Comparing defect formation energy and density of states near the Fermi level across point defects in crystals that contain hafnium

We calculated the defect formation energy and density of states near the Fermi level of 12 point defects in crystals that contain hafnium with r2SCAN. The calculations were run in VASP 6.6.1. The results are in the table.

```
crystal     crystal structure                                               defect  defect formation energy (eV)  DOS within 0.4 eV of the Fermi level (states/eV per atom)
HfTiMo2Si4               C2/m                  Mo-on-Ti antisite, cell of 32 atoms                         0.965                                                      0.380
ZrHf2CN2                P-3m1                    C-on-N antisite, cell of 24 atoms                         1.484                                                      0.248
Hf3W3C5                    Cm            C vacancy (site 2 of 3), cell of 32 atoms                         1.240                                                      0.329
Hf6C5                    C2/m           Hf vacancy (site 2 of 2), cell of 32 atoms                         5.026                                                      0.251
HfAl                   P4/mmm                     H interstitial, cell of 33 atoms                         0.004                                                      0.611
HfTi2NbN4                C2/m                  Ti-on-Nb antisite, cell of 32 atoms                        −1.435                                                      0.394
Hf3TiN4                 Pm-3m  N vacancy (next to 4 Hf and 2 Ti), cell of 31 atoms                         3.542                                                      0.365
HfTa2Nb2C5                R3m           Nb vacancy (site 2 of 2), cell of 29 atoms                         4.620                                                      0.250
Hf2CN                  P4/mmm                    N-on-C antisite, cell of 32 atoms                        −1.517                                                      0.223
ZrHf2C3                 P-3m1                         Zr vacancy, cell of 23 atoms                         9.744                                                      0.286
Hf2Ti2CN3              P4/mmm                  Hf-on-Ti antisite, cell of 32 atoms                        −0.167                                                      0.340
Zr3HfCN3                 Pmmm                    N-on-C antisite, cell of 32 atoms                        −1.536                                                      0.293
```

The density of states near the Fermi level does not tell us much about the defect formation energy in this table. There is no clear pattern. The highest density of states near the Fermi level belongs to the H interstitial in HfAl, with 0.611 states/eV per atom. The lowest density of states near the Fermi level belongs to the N-on-C antisite in Hf2CN, with 0.223 states/eV per atom.

Each defect is neutral. Its energy is for atoms taken from or given to the pure elements.